# Mean nearest-neighbour distance and formation energy across crystals of space group I-42m

What follows are the calculated mean nearest-neighbour distance and formation energy of 14 crystals of space group I-42m. The method was MACE-MPA-0, and the program was MACE. No calculation was needed for the mean atomic mass. The chemical formula fixes it.

| crystal | mean nearest-neighbour distance (Å) | mean atomic mass (u) | formation energy (eV/atom) |
|---|---|---|---|
| ZrHf2TiO8 | 1.98 | 52.01 | -3.5145 |
| LiHf2BiO6 | 2.16 | 66.89 | -2.7732 |
| RbScTa2O6 | 2.13 | 58.83 | -2.6742 |
| Zr2InAgO6 | 2.19 | 50.11 | -2.3662 |
| NaLaSn2O6 | 2.16 | 49.53 | -2.2464 |
| K3NbO8 | 1.85 | 28.18 | -1.5505 |
| Zr3TiS8 | 2.46 | 48.17 | -1.2335 |
| ZnGa2S4 | 2.33 | 47.58 | -0.7349 |
| NiCu2SnS4 | 2.27 | 54.09 | -0.3267 |
| ZnAu2SnSe4 | 2.56 | 111.74 | -0.2513 |
| Na4ZnCdFe2As4 | 2.72 | 56.76 | -0.2261 |
| Ga4GeSb2Te | 2.56 | 90.33 | -0.1651 |
| MnFeCo6Ni6Pt2 | 2.51 | 75.42 | -0.0418 |
| Ga4Fe2WMoGe4 | 2.48 | 80.07 | -0.0137 |

There is a clear tendency here. The mean nearest-neighbour distance is usually larger when the formation energy is higher. K3NbO8 and LiHf2BiO6 break the pattern. The formation energy of K3NbO8, -1.5505 eV/atom, is higher than the -2.7732 eV/atom of LiHf2BiO6. Even so, its mean nearest-neighbour distance is smaller: 1.85 Å against 2.16 Å. The tendency also breaks down for Ga4Fe2WMoGe4 and Na4ZnCdFe2As4. With -0.0137 eV/atom, Ga4Fe2WMoGe4 has a higher formation energy than Na4ZnCdFe2As4, which has -0.2261 eV/atom. Even so, the mean nearest-neighbour distance of Ga4Fe2WMoGe4 is smaller, at 2.48 Å versus 2.72 Å. At the top of the mean nearest-neighbour distance scale sits Na4ZnCdFe2As4, with 2.72 Å. At the bottom sits K3NbO8, with 1.85 Å.